# Films that contain germanium: work function, density of states near the Fermi level and mean nearest-neighbour distance

The work function, density of states near the Fermi level and mean nearest-neighbour distance shown here were obtained from PBEsol calculations in the unnamed plane-wave code for 10 films that contain germanium.

| crystal | crystal structure | film | work function (eV) | DOS within 0.2 eV of the Fermi level (states/eV per atom) | mean nearest-neighbour distance (Å) |
|---|---|---|---|---|---|
| Th3Ge2(101) | P4/mbm | 5.5 Å | 3.30 | 1.255 | 2.85 |
| ThCu2Ge2(100) | – | 8 Å, Cu at the surface | 4.12 | 0.504 | 2.53 |
| MoSiGe(110) | I4mm | 6.9 Å | 4.28 | 0.706 | 2.56 |
| NiPdSiGe(010) | Pmc2_1 | 11.9 Å | 4.34 | 0.444 | 2.35 |
| BaCo2Ge2(100) | I4/mmm | 4.0 Å | 4.51 | 0.701 | 2.41 |
| Ni2SiGe(001) | P2_1 | 13.8 Å | 4.59 | 0.436 | 2.31 |
| Ti2Ni2GeSn(110) | – | 8 Å, Sn at the surface | 4.61 | 0.687 | 2.40 |
| Pt4Si2GeSn(100) | – | 7 Å, Sn at the surface | 4.75 | 0.385 | 2.43 |
| PtGe(010) | Pnma | 5.5 Å | 4.75 | 0.485 | 2.46 |
| Pt2SiGe(100) | Pmn2_1 | 5.5 Å | 4.85 | 0.437 | 2.40 |

When the crystals were compared, those with a larger work function mostly had a lower density of states near the Fermi level. This did not hold for Ti2Ni2GeSn(110) and NiPdSiGe(010). The work function of Ti2Ni2GeSn(110) was larger, 4.61 eV against 4.34 eV, yet its density of states near the Fermi level was higher, 0.687 states/eV per atom against 0.444 states/eV per atom.